# Point defects in crystals that contain indium: change in volume per atom and distance to the site's neighbours

Here we compare 17 point defects in crystals that contain indium. We calculate their change in volume per atom and distance to the site's neighbours with MACE-MPA-0, using MACE.

```
crystal       crystal structure                      defect  change in volume (%)  mean distance to neighbours (Å)
In2FeS4                  spinel                      25% Co                 -7.51                             2.40
Al2In2Sb3As                Pmm2                      25% Ti                 -1.64                             2.70
Zr2InN                 P6_3/mmc  Mo-doped, cell of 32 atoms                 -0.86                             2.18
Ga2InP3                   I-4m2  Sn-doped, cell of 30 atoms                 -0.09                             2.57
GaInSbAs                   P3m1                    11.1% Sn                  0.01                             2.74
GaInAsP                      Cm                    11.1% Se                  0.02                             2.71
GaInO3                      R32  Sn-doped, cell of 40 atoms                  0.13                             2.12
ScAlGa2In2N6                 Cm   O-doped, cell of 36 atoms                  0.18                             2.18
Th3In5                     Cmcm  Pb-doped, cell of 32 atoms                  0.36                             3.31
Al5InSb6                     Pm                    8.33% Sn                  0.53                             2.72
Hf2InC                 P6_3/mmc                     12.5% B                  0.72                             2.33
Sc2Al2InN5                 R-3m  Zn-doped, cell of 40 atoms                  1.13                             2.21
Al3In                    I4/mmm  Pb-doped, cell of 36 atoms                  1.26                             3.06
AlIn2As3                  I-4m2                    6.67% Te                  1.38                             2.82
ScInN2                     R-3m  Cd-doped, cell of 28 atoms                  1.66                             2.41
Y6AlInN8                   C2/m                     12.5% C                  2.72                             2.38
NbInO4                     P2/c   S-doped, cell of 24 atoms                  4.18                             2.38
```

Of all entries, S-doped NbInO4 shows the largest change in volume per atom (4.18 %), while In2FeS4 with 25% Co shows the smallest change in volume per atom (-7.51 %). In this table, the distance to the site's neighbours and the change in volume per atom show no clear relation. A similar distance to the site's neighbours does not guarantee a similar change in volume per atom: In2FeS4 with 25% Co and Cd-doped ScInN2 give 2.40 Å and 2.41 Å, but -7.51 % and 1.66 %.